The table lists the lattice parameter a, density of states near the Fermi level and band gap of 7 crystals of space group P4mm that contain fluorine, calculated with PBE+D3(BJ) in VASP 6.6.1.

| crystal | a (Å) | DOS within 0.2 eV of the Fermi level (states/eV per atom) | band gap (eV) |
|---|---|---|---|
| InCuCl2F2 | 3.63 | 0.225 | 0.00 |
| ScCuBr2F2 | 3.64 | 0.161 | 0.00 |
| AuSbBr2F2 | 3.81 | 0.143 | 0.00 |
| CuSbCl2F2 | 3.66 | 0.124 | 0.00 |
| CuSbBr2F2 | 3.74 | 0.117 | 0.00 |
| CuSbI2F2 | 3.92 | 0.097 | 0.00 |
| AgSbBr2F2 | 3.87 | 0.090 | 0.00 |

Of the crystals listed, CuSbI2F2 has the largest lattice parameter a (3.92 Å) and InCuCl2F2 the smallest (3.63 Å). Crystals with a larger lattice parameter a tend to have a lower density of states near the Fermi level. Counter to this, AuSbBr2F2 combines a larger lattice parameter a than CuSbCl2F2 (3.81 Å against 3.66 Å) with a higher density of states near the Fermi level (0.143 states/eV per atom against 0.124 states/eV per atom).

Such calculations leave open whether all of these crystals can be made. A part of them exists only on paper.